## Density, volume per atom and formation energy of crystals that contain gallium

Below you'll find 12 crystals that contain gallium with their density, volume per atom and formation energy. These are calculated values. The method was r2SCAN, run in the unnamed code.

| crystal | structure | density (g/cm³) | volume per atom (Å³) | formation energy (eV/atom) |
|---|---|---|---|---|
| YGa6 | Pm-3m | 4.23 | 28.48 | 0.433 |
| Ga6Sb4AsP | Cm | 5.35 | 26.18 | −0.290 |
| GaCd2AgSe3S | Cm | 5.37 | 25.93 | −0.671 |
| Al2GaBSbAs5 | R3m | 4.59 | 22.81 | −0.104 |
| Ga2In2As3N | R3m | 5.69 | 22.18 | −0.216 |
| Al3Ga2InP6 | Cm | 3.39 | 21.26 | −0.590 |
| AlGa2Ag3S6 | P31m | 5.05 | 18.71 | −0.624 |
| Y2Ga8Cu | P4/mmm | 6.58 | 18.33 | −0.416 |
| Ga2PN | Pmn2_1 | 4.98 | 15.38 | −0.345 |
| GaPt | P2_13 | 14.77 | 14.89 | −0.677 |
| La2MnGaO6 | R-3 | 6.94 | 11.92 | −2.952 |
| ScGaO3 | R32 | 5.06 | 10.67 | −2.908 |

Crystals with a higher formation energy mostly have a larger volume per atom as well. It is a tendency, not a strict rule. Ga2PN and GaCd2AgSe3S go against this. Ga2PN has the higher formation energy, −0.345 eV/atom against −0.671 eV/atom. Yet its volume per atom is smaller, 15.38 Å³ against 25.93 Å³. YGa6 comes out with the highest formation energy, 0.433 eV/atom. At the other end is La2MnGaO6, with −2.952 eV/atom. The formation energy hardly differs between GaCd2AgSe3S and GaPt (−0.671 eV/atom and −0.677 eV/atom). The volume per atom does: 25.93 Å³ for GaCd2AgSe3S, 14.89 Å³ for GaPt.